The table below gives density of states near the Fermi level, Fermi velocity and volume per atom for 11 crystals that contain silver, calculated with r2SCAN using GPAW 26.7.0.

\begin{tabular}{lrrr}
\hline
crystal & DOS within 0.2 eV of the Fermi level (states/eV per atom) & mean Fermi velocity (×10⁵ m/s) & volume per atom (Å³) \\
\hline
AgPt (CsCl type) & 1.09 & 3.3 & 16.3 \\
NbAg (CsCl type) & 0.72 & 3.5 & 17.8 \\
Al2CoAg (Heusler) & 0.57 & 5.3 & 13.6 \\
Ag2BiSb (P-6m2) & 0.42 & 8.2 & 24.7 \\
Mg2AgGe (F-43m) & 0.45 & 8.7 & 19.1 \\
In2CuAg (Pmm2) & 0.28 & 9.5 & 19.2 \\
InAgAu (half-Heusler) & 0.38 & 11.4 & 22.2 \\
Li2InAg (Heusler) & 0.29 & 11.5 & 16.9 \\
Cu2Ag (P-3m1) & 0.28 & 11.7 & 13.7 \\
InAg (CsCl type) & 0.37 & 12.4 & 20.6 \\
AlCu2Ag (Heusler) & 0.25 & 13.1 & 13.8 \\
\hline
\end{tabular}

In this table the volume per atom and the density of states near the Fermi level show no clear relation.